## Computed effective electron mass, density and minimum direct gap of crystals that contain oxygen

The table lists effective electron mass, density and minimum direct gap for 11 crystals that contain oxygen. All values were calculated with PBEsol in Quantum ESPRESSO 7.5.

| crystal | electron mass (mₑ) | density (g/cm³) | minimum direct gap (eV) |
|---|---|---|---|
| SiO2 (P6_422) | 0.529 | 2.42 | 5.742 |
| Li2CO3 (C2/c) | 1.765 | 2.11 | 5.191 |
| KZr2AlO6 (Amm2) | 0.629 | 3.18 | 3.582 |
| ScNO4 (I4_1/amd) | 0.969 | 3.60 | 3.437 |
| LiNO3 (R-3c) | 3.674 | 2.42 | 3.423 |
| ZrHfSn2O8 (P-4m2) | 0.469 | 6.28 | 3.242 |
| Si3N2O3 (Cmc2_1) | 0.586 | 3.67 | 3.188 |
| MgAlGaO4 (R3m) | 0.307 | 4.24 | 2.956 |
| TiZn2SnO6 (R3) | 0.419 | 6.01 | 2.706 |
| Cs2PbO3 (Cmcm) | 0.448 | 6.57 | 1.581 |
| BeAg2SiO4 (Pc) | 0.427 | 5.93 | 1.152 |

In most pairs of crystals, the one with the larger minimum direct gap has the lower density. One exception is ZrHfSn2O8. Its minimum direct gap of 3.242 eV exceeds the 2.956 eV of MgAlGaO4. Its density, 6.28 g/cm³, is nevertheless higher than the 4.24 g/cm³ of MgAlGaO4. The crystals ZrHfSn2O8 and Si3N2O3 have nearly the same minimum direct gap, 3.242 eV and 3.188 eV. Their density differs clearly, with 6.28 g/cm³ for ZrHfSn2O8 and 3.67 g/cm³ for Si3N2O3. Calculations of this kind do not show whether all of these crystals can be made. Some of them exist only on paper.